Here I report calculated distance to the site's neighbours and density of states near the Fermi level for 6 point defects in crystals that contain gallium. All values come from PBE calculations carried out in VASP 6.6.1.

| crystal | crystal structure | defect | mean distance to neighbours (Å) | DOS within 0.4 eV of the Fermi level (states/eV per atom) |
|---|---|---|---|---|
| Al2Ga4PN5 | P3m1 | 5% O | 2.0327 | 0.08 |
| GaInSbAs | P3m1 | 11.1% Sn | 2.7347 | 0.16 |
| Lu2Ga8Co | P4/mmm | 12.5% Al | 2.4933 | 0.35 |
| GaSb | I-4m2 | 25% Sn | 3.1001 | 0.45 |
| Ga4P3N | P-43m | Se-doped, cell of 32 atoms | 2.6066 | 0.08 |
| Al3Ga3PN5 | P3m1 | Cd-doped, cell of 36 atoms | 2.2379 | 0.03 |

As a rule, though not without exceptions, the crystals with a higher density of states near the Fermi level are also those whose distance to the site's neighbours is larger. An exception: Al2Ga4PN5 with 5% O has a higher density of states near the Fermi level than Cd-doped Al3Ga3PN5 (0.08 states/eV per atom against 0.03 states/eV per atom), yet its distance to the site's neighbours of 2.0327 Å is smaller than the 2.2379 Å of Cd-doped Al3Ga3PN5.

Averaged over the 3 crystals that contain phosphorus, the distance to the site's neighbours is 2.2924 Å. The remaining crystals average 2.7760 Å. GaSb with 25% Sn shows the largest distance to the site's neighbours in the table, 3.1001 Å, while Al2Ga4PN5 with 5% O shows the smallest, 2.0327 Å.